Crystals of three elements: maximum atomic spin moments

This entry collects the maximum atomic spin moments of 11 crystals of three elements. The values are results of PBE calculations performed with VASP 6.6.1. These calculations start from structures that had been relaxed with PBEsol. It should be understood that the mean atomic mass follows from the formula and is not a calculated result.

| crystal | structure | max. spin moment of an atom (μB) | mean atomic mass (u) |
|---|---|---|---|
| FeIr3Sn4 | R3 | 1.7 | 138.42 |
| InFe2Sb | P2_1 | 1.8 | 87.07 |
| CsFe2As2 | I4/mmm | 1.0 | 78.89 |
| Fe2Ni3Ru3 | Pmmm | 2.4 | 73.87 |
| Nb4Co7Ge6 | Im-3m | 0.6 | 71.76 |
| Fe3Co10Pt | P3m1 | 2.4 | 68.00 |
| Mn2FeCo5 | I4/mmm | 2.9 | 57.55 |
| Al2Ni9Ge | P4/mmm | 0.0 | 54.57 |
| LaMn4Al8 | I4/mmm | 2.2 | 44.19 |
| CdNi2O4 | spinel | 0.8 | 41.97 |
| TiInF4 | P-43m | 0.9 | 39.78 |

Within this set of crystals, the mean atomic mass shows no evident dependence on the maximum atomic spin moment. Averaged over the 6 crystals that contain iron, the maximum atomic spin moment amounts to 2.0 μB. For the others, the average is 0.9 μB.